Below are mean nearest-neighbour distance, maximum zone-centre phonon frequency without LO shift, Fermi velocity and density of states near the Fermi level of 8 crystals of two elements. None of the values is measured. They were computed in the unnamed code with r2SCAN.

\begin{tabular}{lrrrrr}
\hline
crystal & structure & mean nearest-neighbour distance (Å) & max. phonon at Γ, no LO shift (cm⁻¹) & mean Fermi velocity (×10⁵ m/s) & DOS within 0.2 eV of the Fermi level (states/eV per atom) \\
\hline
Na3N & ReO3 type & 2.354 & 386.9 & 1.224 & 0.66 \\
AgW3 & Cu3Au type & 2.822 & 214.0 & 6.756 & 0.50 \\
In2Co & P4/mmm & 2.657 & 229.8 & 5.089 & 0.63 \\
PtRu & CsCl type & 2.675 & 162.2 & 4.275 & 1.34 \\
CoPt & P4/mmm & 2.657 & 207.5 & 4.563 & 0.76 \\
Zr3Hf & Cu3Au type & 3.195 & 171.4 & 4.497 & 1.40 \\
InAs & NiAs type & 2.856 & 148.7 & 7.304 & 0.35 \\
Al2Co & I4/mmm & 2.479 & 475.1 & 3.285 & 0.47 \\
\hline
\end{tabular}

The largest mean nearest-neighbour distance belongs to Zr3Hf, at 3.195 Å. The smallest belongs to Na3N, at 2.354 Å. Sorting by maximum zone-centre phonon frequency without LO shift roughly reverses the order by mean nearest-neighbour distance. The crystals with a higher maximum zone-centre phonon frequency without LO shift mostly show a smaller mean nearest-neighbour distance. AgW3 goes against this trend. Its maximum zone-centre phonon frequency without LO shift is higher than that of PtRu, 214.0 cm⁻¹ against 162.2 cm⁻¹. Yet its mean nearest-neighbour distance is larger, 2.822 Å against 2.675 Å.